# Table of electron affinity, band gap and ionisation energy for films that contain zinc

For 9 films that contain zinc we computed the electron affinity, band gap and ionisation energy at the PBE0@PBE level in GPAW. The results are given in the following table. All calculations start from structures relaxed with PBEsol.

<table>
<tr><th>crystal</th><th>crystal structure</th><th>film</th><th>electron affinity (eV)</th><th>band gap (eV)</th><th>ionisation energy (eV)</th></tr>
<tr><td>Zn4SeS3(010)</td><td>Cm</td><td>5.8 Å</td><td>2.7</td><td>4.53</td><td>7.3</td></tr>
<tr><td>ZnSe2(110)</td><td>Pa-3</td><td>4.4 Å</td><td>3.6</td><td>2.71</td><td>6.3</td></tr>
<tr><td>ZnTe(10-10)</td><td>wurtzite</td><td>7.4 Å</td><td>2.7</td><td>3.33</td><td>6.1</td></tr>
<tr><td>KLiZnS2(100)</td><td>I-4m2</td><td>5.9 Å</td><td>2.6</td><td>3.06</td><td>5.6</td></tr>
<tr><td>ZnSb(010)</td><td>Pbca</td><td>7.7 Å</td><td>3.5</td><td>1.62</td><td>5.1</td></tr>
<tr><td>ZnCdSe2(010)</td><td>Cm</td><td>8.3 Å</td><td>3.4</td><td>3.34</td><td>6.8</td></tr>
<tr><td>ZnSnP2(110)</td><td>I-42d</td><td>6.0 Å</td><td>4.7</td><td>1.31</td><td>6.0</td></tr>
<tr><td>CaZnF4(010)</td><td>Cmmm</td><td>14.1 Å</td><td>2.6</td><td>7.68</td><td>10.3</td></tr>
<tr><td>MgZnO2(11-20)</td><td>P3m1</td><td>9.8 Å</td><td>3.0</td><td>4.62</td><td>7.6</td></tr>
</table>

For the band gap, the range runs from 1.31 eV for ZnSnP2(110) up to 7.68 eV for CaZnF4(010). There is a tendency for a higher ionisation energy to come with a larger band gap, with some exceptions. The trend does not hold for ZnSe2(110) and ZnTe(10-10). The ionisation energy is 6.3 eV for ZnSe2(110) and 6.1 eV for ZnTe(10-10), while the band gap is 2.71 eV for ZnSe2(110), which is smaller than the 3.33 eV of ZnTe(10-10).